**Calculated Young's modulus, longitudinal speed of sound and elastic constant C13 across crystals of three elements**

The table below lists the Young's modulus, longitudinal speed of sound and elastic constant C13 of 16 crystals of three elements, all calculated with Stillinger-Weber in LAMMPS.

| crystal | structure | Young's modulus (GPa) | longitudinal speed of sound (km/s) | C13 (GPa) |
|---|---|---|---|---|
| CdHgS2 | P-4m2 | 83.2 | 4.1 | 48 |
| Zn5Cd2Se7 | R3m | 76.6 | 4.3 | 37 |
| Hg4TeSe3 | P3m1 | 45.2 | 2.9 | 35 |
| Hg3SeS2 | P3m1 | 59.6 | 3.4 | 44 |
| Zn3TeS2 | P3m1 | 99.2 | 5.7 | 69 |
| Zn3Te2Se | I-4m2 | 71.9 | 4.3 | 52 |
| Cd6SeS5 | P3m1 | 97.3 | 4.7 | 30 |
| Zn3TeS2 | I-4m2 | 78.7 | 5.2 | 68 |
| Cd4TeSe3 | P3m1 | 68.3 | 3.8 | 29 |
| ZnHg2S3 | I-4m2 | 59.3 | 3.9 | 60 |
| ZnCd4Te5 | R3m | 52.2 | 3.5 | 29 |
| CdZnS2 | I-42d | 88.1 | 5.1 | 52 |
| Cd6Se5S | R3 | 82.0 | 4.2 | 30 |
| ZnHg2Te3 | I-4m2 | 42.6 | 3.0 | 36 |
| Hg6Se5S | P3m1 | 52.5 | 3.1 | 38 |
| Cd3Te2Se | I-4m2 | 58.5 | 3.6 | 34 |

For Young's modulus, the extremes are Zn3TeS2 (P3m1) (99.2 GPa), with the highest value, and ZnHg2Te3 (42.6 GPa), with the lowest value. A higher Young's modulus mostly comes with a higher longitudinal speed of sound in this table, though not in every case.

Counterexample: CdHgS2, Young's modulus 83.2 GPa, longitudinal speed of sound 4.1 km/s, against Zn5Cd2Se7, Young's modulus 76.6 GPa, longitudinal speed of sound 4.3 km/s. The Young's modulus is higher for CdHgS2, the longitudinal speed of sound lower. Of the crystals listed, 6 contain mercury. Their mean Young's modulus is 57.1 GPa, while the others have a mean of 77.3 GPa.